Net spin moments per atom of crystals of space group Cmmm

Values of net spin moments per atom for 10 crystals of space group Cmmm are given below. They were computed with SIESTA using revPBE. Crystal structures were relaxed with PBEsol before these calculations. The mean atomic mass listed for each crystal follows directly from its formula.

| crystal | mean atomic mass (u) | net moment per atom (μB) |
|---|---|---|
| FeW | 119.8 | 0.000 |
| TiNbV2O8 | 30.9 | 0.249 |
| MnWMoB2 | 71.3 | 0.430 |
| SrFe2O3 | 41.2 | 1.030 |
| NbV2RuO8 | 35.3 | 0.081 |
| NbV2IrO8 | 42.9 | 0.134 |
| VBiSe4 | 96.0 | 0.112 |
| NbFeO4 | 35.5 | 0.825 |
| FeWMoB2 | 71.5 | 0.369 |
| VSbO4 | 39.4 | 0.302 |

Among the crystals listed, net spin moment per atom is largest for SrFe2O3 and smallest for FeW, with 1.030 μB and 0.000 μB respectively. There is no evident relation between mean atomic mass and net spin moment per atom among these crystals.

The 5 crystals that contain vanadium have a mean net spin moment per atom of 0.176 μB. For the others, the mean is 0.531 μB. For NbV2RuO8 and NbFeO4, mean atomic mass is nearly the same, 35.3 u and 35.5 u. Net spin moment per atom, at 0.081 μB and 0.825 μB, is clearly different.